### Crystals that contain oxygen: calculated volume per atom, density and band gap

The volume per atom, density and band gap shown here for 11 crystals that contain oxygen were not measured but calculated, with LDA+U as implemented in Quantum ESPRESSO 7.5. The mean atomic mass required no calculation of the crystal and was obtained from the formula alone.

```
crystal          structure  volume per atom (Å³)  density (g/cm³)  band gap (eV)  mean atomic mass (u)
MgZnO2                R-3m                  9.21             5.48          3.087                 30.42
CaTiO3                Pnma                 10.81             4.18          2.674                 27.19
ZnO               wurtzite                 11.46             5.89          1.214                 40.69
TiSiO4              I4_1md                  8.92             4.34          1.982                 23.32
CaTiO3    cubic perovskite                 11.15             4.05          2.126                 27.19
KLaTi2O6              Amm2                 11.58             5.30          2.116                 36.97
ZnGeO2                Cmmm                 14.32             4.93          0.468                 42.50
MgZn3O4                 Pm                 11.49             5.14          1.807                 35.56
MgZnO2              P4/mmm                  9.24             5.47          2.233                 30.42
Mg5HgO6              P-6m2                 11.98             4.83          0.000                 34.84
HfTiO4               I-4m2                 12.41             6.47          2.454                 48.39
```

The highest density in the table was found for HfTiO4 (6.47 g/cm³), the lowest for CaTiO3 (cubic perovskite) (4.05 g/cm³). The mean atomic mass and the density tended to rise together: where the mean atomic mass was higher, the density was usually higher as well. This did not hold for ZnGeO2 and MgZnO2 (R-3m). The mean atomic mass of ZnGeO2, 42.50 u, exceeded that of MgZnO2 (R-3m), 30.42 u, but the density of ZnGeO2 was lower, at 4.93 g/cm³ against 5.48 g/cm³. The heavier atoms of ZnGeO2 were outweighed by the space they occupied, 14.32 Å³ per atom against 9.21 Å³ for MgZnO2 (R-3m), and this made ZnGeO2 the less dense crystal.